### Results for crystals of two elements: formation energy and Drude plasma energy

We calculate the formation energy and Drude plasma energy of 11 crystals of two elements with AM05, using VASP 6.6.1, and collect the values in the table below.

```
crystal	structure	formation energy (eV/atom)	Drude plasma energy (eV)
ZrC	rock salt	-0.896	3.183
AlRe2	I4/mmm	-0.255	4.872
TiAl3	I4/mmm	-0.411	4.239
TaRe2	CdI2 type	-0.040	8.186
NbMo	CsCl type	-0.127	8.515
TaMo2	CdI2 type	-0.110	7.681
TiAl	CsCl type	-0.278	4.308
Al3Ag	I4/mmm	0.016	10.136
SnAs	rock salt	-0.081	8.917
TaC	rock salt	-0.653	8.317
YAs	rock salt	-1.553	2.560
```

On the whole, the formation energy rises with the Drude plasma energy, with some exceptions. TaC and AlRe2 go against this tendency: TaC has the higher Drude plasma energy (8.317 eV against 4.872 eV), yet its formation energy is lower (-0.653 eV/atom against -0.255 eV/atom).

Another exception appears with NbMo and TaRe2. The Drude plasma energy of NbMo is higher, 8.515 eV compared with 8.186 eV for TaRe2, but its formation energy (-0.127 eV/atom) is lower than that of TaRe2 (-0.040 eV/atom). The Drude plasma energy is highest for Al3Ag, at 10.136 eV, and lowest for YAs, at 2.560 eV.